## Maximum gap near the Fermi level and maximum atomic spin moment of point defects in crystals that contain magnesium

I calculated the maximum gap near the Fermi level and maximum atomic spin moment of 14 point defects in crystals that contain magnesium with PW91, using SIESTA 5.4.2, and the table lists the results. The structures used here had been relaxed beforehand with PBEsol, not with the method of the calculations themselves.

| crystal | crystal structure | defect | max. gap near the Fermi level (eV) | max. spin moment of an atom (μB) |
|---|---|---|---|---|
| MgGaInO4 | R3m | 25% N | 0.574 | 0.79 |
| Mg5ZnO6 | Cmmm | Au-doped, cell of 48 atoms | 1.259 | 0.47 |
| MgZn7O8 | P3m1 | P-doped, cell of 48 atoms | 0.407 | 0.47 |
| MgZnGeSnO6 | R3 | Ag-doped, cell of 40 atoms | 1.130 | 0.42 |
| Mg2P2O7 | C2/m | Mg vacancy, cell of 32 atoms | 5.719 | 0.20 |
| MgZn5O6 | R3 | Zn vacancy (site 1 of 3), cell of 23 atoms | 1.549 | 0.36 |
| MgHfO3 | R3c | Hf vacancy, cell of 39 atoms | 4.468 | 0.70 |
| MgGeO3 | R-3 | Ge vacancy, cell of 39 atoms | 3.082 | 0.61 |
| Mg3Zn4O7 | R3m | Zn vacancy (site 1 of 4), cell of 41 atoms | 1.502 | 0.40 |
| MgZn3O4 | P3m1 | Ag-doped, cell of 32 atoms | 0.949 | 0.32 |
| Mg2ZnCdS4 | Pm | P-doped, cell of 32 atoms | 1.821 | 0.58 |
| Mg2GeSnO6 | R3 | Sn vacancy, cell of 39 atoms | 2.334 | 0.59 |
| MgV2O6 | Amm2 | O vacancy (2-fold site), cell of 35 atoms | 0.998 | 1.08 |
| Mg2TaMoO6 | R3 | Mg vacancy (site 1 of 2), cell of 39 atoms | 0.444 | 1.97 |

The largest maximum gap near the Fermi level in the table belongs to the Mg vacancy in Mg2P2O7 (5.719 eV), the smallest to P-doped MgZn7O8 (0.407 eV). Knowing the maximum atomic spin moment of a crystal in this table tells little about its maximum gap near the Fermi level.